**Band gap and electron affinity of films that contain silicon**

Listed below are 13 films that contain silicon with their band gap and electron affinity, all calculated with PBE0@PBE using GPAW. Before these calculations, the structures were relaxed with PBEsol.

```
crystal,crystal structure,film,band gap (eV),electron affinity (eV)
SnSiO4(010),Cmmm,12.9 Å,4.012,4.98
SiGeO4(010),Cmmm,15.3 Å,4.943,4.49
HfSiO4(010),Cmmm,6.5 Å,4.673,4.37
SiTe2(110),I-42d,15.5 Å,2.232,3.98
SiO2(0001),P3_221,5.5 Å,6.191,3.85
SiS2(110),I-42d,11.4 Å,4.268,3.60
Si2Ge2PN3O2(100),–,"10 Å, P at the surface",3.726,2.99
Si3GeSn2(100),I-4m2,"6.2 Å, H-capped",2.337,2.96
SiGe(010),Ama2,"5.5 Å, H-capped",3.328,2.66
ZrSiO4(100),I4_1/amd,9.9 Å,7.082,2.02
Lu2Si2O7(110),C2/m,15.9 Å,6.706,1.75
SiC(10-10),wurtzite,"10.7 Å, H-capped",4.359,1.56
KAgSiO3(001),C2/c,10.0 Å,4.296,1.14
```

The table shows no clear relation between the band gap and the electron affinity. Among these crystals, the electron affinity is largest for SnSiO4(010) (4.98 eV) and smallest for KAgSiO3(001) (1.14 eV).